# Results for crystals of space group P4/mmm: Fermi velocities

For 8 crystals of space group P4/mmm, the Fermi velocities were calculated in GPAW at the r2SCAN level and are listed in the table. Structure relaxation was done earlier, with PBEsol. The column for mean atomic mass is taken from the formula of each crystal rather than calculated.

| crystal | mean Fermi velocity (×10⁵ m/s) | mean atomic mass (u) |
|---|---|---|
| GaTlBi2 | 10.07 | 173.0 |
| GaSb | 11.37 | 95.7 |
| CdHgS2 | 4.84 | 94.3 |
| Al2CoCu | 4.67 | 44.1 |
| Ti2RuMo | 5.42 | 73.2 |
| TiTaC2 | 7.49 | 63.2 |
| AuPd | 5.84 | 151.7 |
| Ti2MnCo | 2.76 | 52.4 |

GaSb has the highest Fermi velocity, at 11.37 ×10⁵ m/s. Ti2MnCo has the lowest, at 2.76 ×10⁵ m/s. Crystals with a higher mean atomic mass mostly have a higher Fermi velocity as well. An exception appears with CdHgS2, whose mean atomic mass of 94.3 u exceeds that of TiTaC2 (63.2 u). Its Fermi velocity, 4.84 ×10⁵ m/s, is nevertheless lower than that of TiTaC2, 7.49 ×10⁵ m/s. Similar mean atomic masses do not imply similar Fermi velocities: GaSb and CdHgS2 have mean atomic masses of 95.7 u and 94.3 u but Fermi velocities of 11.37 ×10⁵ m/s and 4.84 ×10⁵ m/s.